# Change in volume per atom and distance to the site's neighbours for a set of antimony-doped crystals that contain oxygen

The table below lists the change in volume per atom and distance to the site's neighbours of 12 antimony-doped crystals that contain oxygen, all calculated with SevenNet-l3i5 in SevenNet.

| crystal | crystal structure | defect | change in volume (%) | mean distance to neighbours (Å) |
|---|---|---|---|---|
| SnSiO4 | I-4 | Sb-doped, cell of 30 atoms | 4.7 | 1.965 |
| TiSiO4 | F-43m | Sb-doped, cell of 24 atoms | −3.9 | 1.981 |
| HfGeO4 | I4_1/a | Sb-doped, cell of 24 atoms | 3.6 | 1.988 |
| Sr2TiSnO6 | I4/m | Sb-doped, cell of 40 atoms | 0.3 | 2.019 |
| SiGeSn2O8 | Cmmm | Sb-doped, cell of 48 atoms | 2.3 | 2.025 |
| PbO2 | Pa-3 | Sb-doped, cell of 24 atoms | −2.3 | 2.047 |
| ScTaPb2O6 | Amm2 | Sb-doped, cell of 30 atoms | −0.1 | 2.059 |
| ZnBeO2 | P3m1 | Sb-doped, cell of 48 atoms | 1.4 | 2.163 |
| NbO2 | I4_1/a | Sb-doped, cell of 24 atoms | 2.7 | 2.210 |
| Ta2VO6 | P4_2/mnm | Sb-doped, cell of 36 atoms | 0.6 | 2.227 |
| BaSrHfTaO6 | F-43m | Sb-doped, cell of 40 atoms | 2.1 | 2.263 |
| MgZn2O3 | Cmc2_1 | Sb-doped, cell of 24 atoms | 4.0 | 2.273 |

Of the crystals in the table, Sb-doped MgZn2O3 has the largest distance to the site's neighbours (2.273 Å) and Sb-doped SnSiO4 has the smallest distance to the site's neighbours (1.965 Å). For these crystals, the change in volume per atom and the distance to the site's neighbours seem to vary independently of each other. The mean distance to the site's neighbours is 1.990 Å for the 3 crystals that contain silicon and 2.139 Å for all the others.